## Crystals of space group R3: calculated band gap and mean nearest-neighbour distance

For 10 crystals of space group R3, the table gives the band gap and mean nearest-neighbour distance as we calculate them with PBE, using CP2K 2026.2.

| crystal | band gap (eV) | mean nearest-neighbour distance (Å) |
|---|---|---|
| Ti3Nb3SnSb | 0.00 | 2.714 |
| Co3PtSi4 | 0.00 | 2.363 |
| Co3PdSi4 | 0.00 | 2.351 |
| Co3NiSi4 | 0.00 | 2.326 |
| NbAg2BiO6 | 0.00 | 2.108 |
| AlIn5N6 | 0.17 | 2.067 |
| NaTi2BiO6 | 2.80 | 1.976 |
| MgCdGe2O6 | 2.03 | 1.963 |
| AlGa5N6 | 2.02 | 1.943 |
| Mg2TiGeO6 | 3.13 | 1.925 |

In most cases, a larger mean nearest-neighbour distance goes with a smaller band gap. The tendency does not hold for NaTi2BiO6 and AlGa5N6. Although NaTi2BiO6 has the larger mean nearest-neighbour distance of the two, 1.976 Å against 1.943 Å, its band gap of 2.80 eV is larger than the 2.02 eV of AlGa5N6. The mean nearest-neighbour distance is largest for Ti3Nb3SnSb, at 2.714 Å, and smallest for Mg2TiGeO6, at 1.925 Å.